Table 1 gives calculated values of minimum direct gaps for 11 crystals of space group P3m1. The calculations used revPBE and were run in FLEUR. All calculations start from structures that had been relaxed with PBEsol. Mean atomic masses are fixed by the composition. They do not depend on the calculations.

```
crystal    minimum direct gap (eV)  mean atomic mass (u)
ScAlB2N4                      2.01                    19
AlInB2N4                      0.96                    27
Y2Sc3GaN6                     1.12                    39
SrGaSiH                       1.26                    47
Ga3InN4                       0.78                    48
Al2InAsP2                     1.78                    51
SrGaGeH                       0.61                    58
BaAlGeH                       1.22                    59
SrGaSnH                       0.70                    69
AlIn2As2P                     0.64                    73
Al2GaSb3                      0.60                    81
```

Crystals with a larger minimum direct gap tend to have a lower mean atomic mass. A counterexample is found in Al2InAsP2 and AlInB2N4. With 1.78 eV against 0.96 eV, Al2InAsP2 has the larger minimum direct gap. With 51 u against 27 u, its mean atomic mass is still higher than that of AlInB2N4. BaAlGeH likewise breaks the pattern relative to Ga3InN4. It has the larger minimum direct gap of the two, 1.22 eV compared with 0.78 eV. Its mean atomic mass is nonetheless higher, 59 u compared with 48 u. ScAlB2N4 shows the largest minimum direct gap in the table, with 2.01 eV. Al2GaSb3 lies at the other end, with 0.60 eV. A single element is replaced by the next one down its group in the series SrGaSiH 1.26 eV, SrGaGeH 0.61 eV, SrGaSnH 0.70 eV. The minimum direct gap shows no steady trend across these replacements.

Whether every crystal listed here can be synthesised is not settled by such calculations. Some are known only from theory.